**Nitrogen vacancies: outward shift of the neighbours and maximum shift of a host atom**

This data set lists the outward shift of the neighbours and maximum shift of a host atom of 11 nitrogen vacancies, all calculated with CHGNet 0.3.0 in the chgnet package.

| crystal | crystal structure | defect | mean outward shift of neighbours (Å) | max. shift of a host atom (Å) |
|---|---|---|---|---|
| Ta2Nb3N5 | P-6m2 | N vacancy (next to 6 Ta), cell of 39 atoms | 0.0 | 0.01 |
| GaIn2N3 | P3m1 | N vacancy (site 1 of 6), cell of 35 atoms | 0.0 | 0.15 |
| Si3Ge3N8 | P-6 | N vacancy (next to 3 Ge), cell of 27 atoms | 0.1 | 0.05 |
| Sc3InN4 | Pmm2 | N vacancy (site 3 of 4), cell of 31 atoms | 0.1 | 0.17 |
| Ge3N4 | P6_3/m | N vacancy (site 2 of 2), cell of 27 atoms | 0.1 | 0.12 |
| AlIn3N4 | P3m1 | N vacancy (site 3 of 4), cell of 31 atoms | 0.1 | 0.14 |
| YSc5N6 | P2/m | N vacancy (site 1 of 4), cell of 23 atoms | 0.1 | 0.11 |
| GaInN2 | P3m1 | N vacancy (next to 1 Ga and 3 In), cell of 31 atoms | 0.1 | 0.25 |
| GaAlN2 | C222 | N vacancy, −0.5% biaxial strain in the (110) plane, cell of 31 atoms | 0.2 | 0.17 |
| Al5In3N8 | Pm | N vacancy (site 6 of 8), cell of 31 atoms | 0.2 | 0.36 |
| Al3GaIn2N6 | Cm | N vacancy (next to 3 Al and 1 Ga), cell of 35 atoms | 0.3 | 0.31 |

Of all crystals in the table, the N vacancy in Al5In3N8 has the largest maximum shift of a host atom (0.36 Å) and the N vacancy in Ta2Nb3N5 the smallest (0.01 Å). There is a tendency, with some exceptions, for the maximum shift of a host atom to be larger in crystals where the outward shift of the neighbours is larger. The N vacancy in Si3Ge3N8 and the N vacancy in GaIn2N3 go against this tendency. The outward shift of the neighbours of the N vacancy in Si3Ge3N8 (0.1 Å) is larger than that of the N vacancy in GaIn2N3 (0.0 Å), yet its maximum shift of a host atom (0.05 Å) is smaller than the maximum shift of a host atom of the N vacancy in GaIn2N3 (0.15 Å). If the table is split into the 6 crystals that contain indium and the rest, the mean maximum shift of a host atom is 0.23 Å for the first group and 0.09 Å for the second.